Below are 12 crystals of space group Amm2 that contain arsenic. For each one, the table gives minimum optical phonon frequency and lattice parameter c. The values come from SevenNet-l3i5 calculations in SevenNet.

```
crystal    min. optical phonon at Γ (cm⁻¹)    c (Å)
B4AsP3                                 136   9.2436
Al4As3P                                 75  11.3276
Ga4AsP3                                 72  11.1061
Al4SbAs3                                65  11.7936
Ba2AlAs                                 58  12.4020
Ga4SbAs3                                58  11.7263
In4AsP3                                 56  12.0376
Mg14SiAs                                45  10.6321
Ga4Sb3As                                44  12.1344
MnCu7As4                                44  11.9935
Ga4Bi3As                                29  12.6533
In3AuAs3P                               26  12.0417
```

Minimum optical phonon frequency and lattice parameter c tend to move in opposite directions. Where the minimum optical phonon frequency is higher, the lattice parameter c is usually smaller. Al4SbAs3 and Mg14SiAs are one exception. The minimum optical phonon frequency of Al4SbAs3 is higher (65 cm⁻¹ against 45 cm⁻¹). But its lattice parameter c is larger (11.7936 Å against 10.6321 Å). Ba2AlAs versus MnCu7As4 is likewise an exception. Minimum optical phonon frequency: 58 cm⁻¹ for Ba2AlAs, 44 cm⁻¹ for MnCu7As4. So Ba2AlAs has the higher minimum optical phonon frequency. Lattice parameter c: 12.4020 Å for Ba2AlAs, 11.9935 Å for MnCu7As4. So its lattice parameter c is larger. B4AsP3 has the highest minimum optical phonon frequency, at 136 cm⁻¹. In3AuAs3P has the lowest, at 26 cm⁻¹.